Computed density of states near the Fermi level and net spin moment per atom for crystals that contain iron

We calculated the density of states near the Fermi level and net spin moment per atom of 11 crystals that contain iron. The calculations used WC and were run in GPAW. These calculations start from structures relaxed with a different method, PBE. The formula alone gives the mean atomic mass. No calculation was needed for it.

```
crystal,DOS within 0.2 eV of the Fermi level (states/eV per atom),net moment per atom (μB),mean atomic mass (u)
Fe3Ni2 (Immm),0.89,1.787,57
Ba2TaFeO6 (P4/mmm),0.24,0.418,61
Zr2FeB2 (P4/mbm),0.38,0.055,52
Fe2As (P4/nmm),0.93,1.090,62
FeNi (R-3m),0.92,1.581,57
AlFe2B2 (Cmmm),0.43,0.503,32
FeB (Cmcm),0.79,0.656,33
Mn2FeNi (P4/mmm),0.99,1.867,56
FeCo9 (P-6m2),0.97,1.625,59
FeNiGe2 (Pmc2_1),0.76,0.247,65
FeNi (CsCl type),1.61,1.741,57
```

The density of states near the Fermi level and the net spin moment per atom tend to rise together. A higher density of states near the Fermi level usually comes with a larger net spin moment per atom. Compare Fe2As with Fe3Ni2. The density of states near the Fermi level is 0.93 states/eV per atom for Fe2As and 0.89 states/eV per atom for Fe3Ni2. The net spin moment per atom is 1.090 μB for Fe2As and 1.787 μB for Fe3Ni2, so it is smaller for the crystal with the higher density of states near the Fermi level. The 3 crystals that contain boron have a mean net spin moment per atom of 0.405 μB. The others have a mean of 1.294 μB.